## Crystals that contain aluminium and their calculated volume per atom, maximum zone-centre phonon frequency without LO shift and Fermi velocity

This table gives the volume per atom, maximum zone-centre phonon frequency without LO shift and Fermi velocity of 6 crystals that contain aluminium, as obtained from PBEsol calculations carried out in VASP.

```
crystal                volume per atom (Å³)  max. phonon at Γ, no LO shift (cm⁻¹)  mean Fermi velocity (×10⁵ m/s)
AlCuO2 (P4mm)                          10.4                                   830                           1.739
AlNiRu2 (Heusler)                      12.6                                   350                           2.767
NbAlCu2 (Heusler)                      13.8                                   271                           2.966
Al3In (Cmmm)                           18.7                                   262                          11.451
AlInSi (half-Heusler)                  21.6                                   215                           9.713
BaAlSn (P-6m2)                         31.2                                   309                           4.853
```

At the two ends of the range in volume per atom are BaAlSn, with 31.2 Å³, and AlCuO2, with 10.4 Å³. Looking down the table, one sees that the Fermi velocity mostly follows the volume per atom: crystals with a larger volume per atom usually have a higher Fermi velocity. The trend does not hold for BaAlSn and Al3In. Although BaAlSn has the larger volume per atom of the two (31.2 Å³ against 18.7 Å³), its Fermi velocity is lower than that of Al3In (4.853 ×10⁵ m/s against 11.451 ×10⁵ m/s).